The mean nearest-neighbour distance and density of 9 crystals that contain niobium were calculated with PET-OMat-S in UPET, and the results are collected in the following table.

```json
[
  {"crystal": "LiNbO3 (Amm2)", "mean nearest-neighbour distance (Å)": 1.877, "density (g/cm³)": 3.767},
  {"crystal": "TaNbV2O10 (Amm2)", "mean nearest-neighbour distance (Å)": 1.803, "density (g/cm³)": 3.928},
  {"crystal": "Sc2TaNbO8 (P2)", "mean nearest-neighbour distance (Å)": 1.970, "density (g/cm³)": 5.665},
  {"crystal": "LaNbSn2O6 (P4/mmm)", "mean nearest-neighbour distance (Å)": 2.265, "density (g/cm³)": 5.695},
  {"crystal": "AgNbO3 (R-3)", "mean nearest-neighbour distance (Å)": 2.029, "density (g/cm³)": 5.853},
  {"crystal": "Nb3AlC2 (P6_3/mmc)", "mean nearest-neighbour distance (Å)": 2.309, "density (g/cm³)": 6.656},
  {"crystal": "Nb3MoCN2 (I4mm)", "mean nearest-neighbour distance (Å)": 2.142, "density (g/cm³)": 8.086},
  {"crystal": "ZrHfNb2N4 (Pmc2_1)", "mean nearest-neighbour distance (Å)": 2.238, "density (g/cm³)": 9.351},
  {"crystal": "Ta2Nb2WMoC3N3 (Cm)", "mean nearest-neighbour distance (Å)": 2.187, "density (g/cm³)": 11.678}
]
```

No crystal in the table exceeds the mean nearest-neighbour distance of Nb3AlC2 (2.309 Å), and none falls below that of TaNbV2O10 (1.803 Å). Mean nearest-neighbour distance and density are positively correlated in this set: crystals whose mean nearest-neighbour distance is larger mostly have a higher density. Compared with Nb3MoCN2, LaNbSn2O6 combines a larger mean nearest-neighbour distance (2.265 Å versus 2.142 Å) with a lower density (5.695 g/cm³ versus 8.086 g/cm³), contrary to the tendency stated above.